Exercise: ionisation energy, band gap and electron affinity for a set of single layers

We calculated the ionisation energy, band gap and electron affinity for 13 single layers with MS2 in GPAW. The results are given in the table. The structures used here had first been relaxed with a different method, r2SCAN.

```
crystal  ionisation energy (eV)  band gap (eV)  electron affinity (eV)
CdH2O2                    4.555           2.57                   1.980
CaH2O2                    5.133           4.19                   0.945
WMoSe4                    5.405           1.46                   3.946
WSeS                      5.533           1.67                   3.866
HfSnO3                    5.726           3.64                   2.087
MoSeS                     5.793           1.51                   4.284
CoI2                      5.820           0.98                   4.842
HfGeO3                    6.016           3.00                   3.011
HfSeS                     6.137           1.11                   5.027
CoBr2                     6.494           1.50                   4.997
CdI2                      6.592           2.83                   3.761
ZnCoBr4                   6.644           1.74                   4.903
ZnBr2                     7.274           3.92                   3.358
```

Crystals with a larger band gap mostly had a smaller electron affinity, though the tendency was not strict. For ZnCoBr4 compared with WMoSe4, the tendency was reversed. The band gap was 1.74 eV against 1.46 eV, while the electron affinity was 4.903 eV against 3.946 eV, so ZnCoBr4 had the larger band gap and still the larger electron affinity.

For the 4 entries that contain oxygen, the mean electron affinity came to 2.006 eV, whereas the other entries gave 4.332 eV. The electron affinity was largest for HfSeS and smallest for CaH2O2, with values of 5.027 eV and 0.945 eV.